**Shear modulus, elastic constant C12 and formation energy for a set of crystals that contain nitrogen**

Calculations with PET-MAD-S 1.6, carried out in UPET 0.3.1, provide the shear modulus, elastic constant C12 and formation energy of the 9 crystals that contain nitrogen listed in the table below. The mean atomic mass listed in the table is not a result of the calculations but follows directly from the chemical formula.

```
crystal            mean atomic mass (u)  shear modulus (GPa)  C12 (GPa)  formation energy (eV/atom)
NbN (WC type)                      53.5                  195     137.13                       -1.37
SiGe4SnN8 (R3m)                    39.2                  169     128.14                       -0.13
ZrTiN2 (P4/mmm)                    41.8                  143     203.83                       -1.91
LaY4N5 (R-3m)                      56.5                  108      73.60                       -1.91
GaInN2 (P3m1)                      53.1                   74     111.82                       -0.32
Hf2SN2 (P6_3/mmc)                  83.4                   62     168.70                       -2.03
Y3ZnN (Pm-3m)                      69.2                   53      39.58                       -0.92
AlGa2Sb2N (I-4m2)                  70.7                   24      59.04                        0.08
Ga3InSb2N2 (R3m)                   74.4                   22      58.84                        0.11
```

In most cases, a higher elastic constant C12 is accompanied by a higher shear modulus. Compared with NbN, ZrTiN2 has the higher elastic constant C12 (203.83 GPa against 137.13 GPa) and nevertheless the lower shear modulus (143 GPa against 195 GPa), contrary to the tendency. Among the 3 crystals that contain gallium, the elastic constant C12 averages 76.57 GPa, whereas the remaining crystals average 125.16 GPa. Of the crystals in the table, ZrTiN2 has the highest elastic constant C12 (203.83 GPa) and Y3ZnN the lowest (39.58 GPa). These results do not indicate whether all of the crystals can be made. Some of them remain purely theoretical.